Calculated values of work function and mean nearest-neighbour distance for films that contain silver

Calculations with PBE in Quantum ESPRESSO were made for 10 films that contain silver, and the work function and mean nearest-neighbour distance obtained from them are listed below.

```
crystal,crystal structure,film,work function (eV),mean nearest-neighbour distance (Å)
CrAgS2(11-20),R3m,3.5 Å,4.85,2.325
Ag2F(11-20),CdI2 type,4.6 Å,4.43,2.440
BaAgRhAs2(100),I-4m2,4.4 Å,4.33,2.589
Al2CuAg(100),Imm2,8.7 Å,4.12,2.594
InCuAgPd(11-20),P3m1,9.1 Å,4.13,2.602
Cu3Ag2Au3Sb4(10-10),–,"11 Å, Ag at the surface",4.48,2.659
Ca2Ag7(001),Cmcm,14.3 Å,3.91,2.912
CdAg2(001),Immm,13.5 Å,4.12,2.912
InAg3(100),I4/mmm,6.3 Å,4.14,2.937
Zr2Ag(001),I4/mmm,12.1 Å,3.73,3.010
```

The mean nearest-neighbour distance ranged from 2.325 Å for CrAgS2(11-20) to 3.010 Å for Zr2Ag(001). In most cases, a crystal with a larger work function than another had a smaller mean nearest-neighbour distance. An exception was found in InAg3(100) and Al2CuAg(100). Although the work function was larger for InAg3(100) (4.14 eV) than for Al2CuAg(100) (4.12 eV), the mean nearest-neighbour distance of InAg3(100) was larger: 2.937 Å against 2.594 Å.